Let's start with the table. It holds the elastic constant C13 and longitudinal speed of sound of 7 crystals that contain mercury, all computed with r2SCAN+rVV10 in VASP.

| crystal | structure | C13 (GPa) | longitudinal speed of sound (km/s) |
|---|---|---|---|
| HgTe | wurtzite | 28 | 2.76 |
| HgPbTe2 | P4/mmm | 26 | 2.83 |
| HgSe | wurtzite | 39 | 2.94 |
| MgCdHgTe3 | P3m1 | 28 | 3.19 |
| HgCdTe2 | P4/mmm | 36 | 3.22 |
| MgCdHgSe3 | P3m1 | 37 | 3.54 |
| MgCdHgS3 | P3m1 | 45 | 4.12 |

If you sort by elastic constant C13, the longitudinal speed of sound tends to climb along with it. It is a tendency, not a strict rule. Not every pair fits. For HgSe the elastic constant C13 is 39 GPa and for HgCdTe2 it is 36 GPa, so HgSe is ahead there. Its longitudinal speed of sound, however, is lower: 2.94 km/s for HgSe, 3.22 km/s for HgCdTe2. Of all the crystals here, MgCdHgS3 has the highest elastic constant C13, at 45 GPa, and HgPbTe2 has the lowest, at 26 GPa. A quick split helps here: the 4 crystals that contain tellurium come to 30 GPa in mean elastic constant C13, the others to 40 GPa. The elastic constant C13 decreases steadily in MgCdHgS3 45 GPa, MgCdHgSe3 37 GPa, MgCdHgTe3 28 GPa, where one element steps down its group in the periodic table.